### Gap between filled and empty levels, change in volume per atom, distance to the site's neighbours and maximum atomic spin moment across a set of point defects in crystals that contain hafnium

For 7 point defects in crystals that contain hafnium, we calculated the gap between filled and empty levels, change in volume per atom, distance to the site's neighbours and maximum atomic spin moment with r2SCAN, running the unnamed code. Here is what came out.

```
crystal    crystal structure                      defect  gap between filled and empty levels (eV)  change in volume (%)  mean distance to neighbours (Å)  max. spin moment of an atom (μB)
HfNb3O6                  R-3  As-doped, cell of 40 atoms                                      0.30                   2.2                           2.5040                              0.21
HfO2                  P2_1/c                    12.5% Cd                                      0.03                   1.7                           2.2755                              0.48
Zr2HfTiO8                I-4  Bi-doped, cell of 48 atoms                                      0.44                   1.5                           2.1658                              0.14
ZrHf3O8                 Pmm2   N-doped, cell of 24 atoms                                      0.93                   0.8                           2.0807                              0.57
ThHf2O6                P-31m                     5.56% N                                      1.60                   0.7                           2.2485                              0.66
Mg2HfGeO6                 R3  Ga-doped, cell of 40 atoms                                      0.00                  −1.3                           2.0133                              0.10
BaHfSO2                 P4mm  Fe-doped, cell of 40 atoms                                      0.67                  −1.4                           1.9334                              3.04
```

None of the other crystals reaches the gap between filled and empty levels of ThHf2O6 with 5.56% N, which is 1.60 eV, and none goes below that of Ga-doped Mg2HfGeO6, which is 0.00 eV. On the whole, the maximum atomic spin moment follows the gap between filled and empty levels upward, although some crystals may not fit the trend. Bi-doped Zr2HfTiO8 and HfO2 with 12.5% Cd go against this. The gap between filled and empty levels of Bi-doped Zr2HfTiO8 is larger (0.44 eV versus 0.03 eV), but its maximum atomic spin moment, 0.14 μB, is smaller than the 0.48 μB of HfO2 with 12.5% Cd.